Take 12 films with (001) faces. Their density of states near the Fermi level and work function, as listed below, were obtained from LDA calculations in SIESTA. The structures were relaxed beforehand. That was done with r2SCAN.

| crystal | crystal structure | film | DOS within 0.2 eV of the Fermi level (states/eV per atom) | work function (eV) |
|---|---|---|---|---|
| Ni4Pd(001) | C2/m | 10.6 Å | 1.877 | 4.443 |
| Ti2AlO5(001) | Cmcm | 14.5 Å | 0.577 | 3.244 |
| InAu3Sb2(001) | I4/mmm | 8.6 Å | 0.398 | 4.880 |
| Hf2NbC3(001) | I4/mmm | 6.8 Å | 0.289 | 3.684 |
| Cu6Ag(001) | C2/m | 11.5 Å | 0.267 | 4.447 |
| CrMoSi2(001) | P2_1 | 4.7 Å | 0.837 | 4.206 |
| Nb2W(001) | I4/mmm | 19.4 Å | 1.069 | 3.440 |
| NbIrSi(001) | Pnma | 10.9 Å | 0.711 | 4.326 |
| ZrN(001) | rock salt | 11.4 Å | 0.345 | 2.558 |
| Ni3Sn4(001) | C2/m | 10.0 Å | 0.606 | 4.329 |
| NiSbS(001) | P2_13 | 11.7 Å | 0.470 | 4.867 |
| RuAs(001) | Pnma | 12.7 Å | 0.764 | 5.069 |

Now compare the work function with the density of states near the Fermi level. In this table there is no clear relation between them. Ni4Pd(001) has the highest density of states near the Fermi level here, 1.877 states/eV per atom. Cu6Ag(001) has the lowest, 0.267 states/eV per atom.